Values: lattice parameter a and elastic constant C12 of 10 crystals with the half-Heusler structure, obtained from PET-OMat-S calculations run in UPET.

\begin{tabular}{lrr}
\hline
crystal & a (Å) & C12 (GPa) \\
\hline
VRuSb & 6.0420 & 125.98 \\
CoSiGe & 5.5141 & 115.38 \\
CoPdSi & 5.5048 & 103.91 \\
MnPtAs & 6.0095 & 100.18 \\
NbFeBi & 6.0921 & 92.06 \\
GaAgSi & 6.1113 & 56.50 \\
NaZnP & 6.1442 & 20.47 \\
BaSrSn & 8.2485 & 10.47 \\
BaSrGe & 7.8924 & 9.27 \\
BaSrSi & 7.8390 & 8.17 \\
\hline
\end{tabular}

The largest lattice parameter a belongs to BaSrSn (8.2485 Å), the smallest to CoPdSi (5.5048 Å). The elastic constant C12 mostly falls as the lattice parameter a rises: a larger lattice parameter a tends to come with a lower elastic constant C12. Compare VRuSb and CoPdSi: the lattice parameter a is 6.0420 Å against 5.5048 Å, so larger for VRuSb, but the elastic constant C12 of VRuSb, 125.98 GPa, is higher than the 103.91 GPa of CoPdSi. Going down the group, the lattice parameter a rises throughout: BaSrSi 7.8390 Å, BaSrGe 7.8924 Å, BaSrSn 8.2485 Å.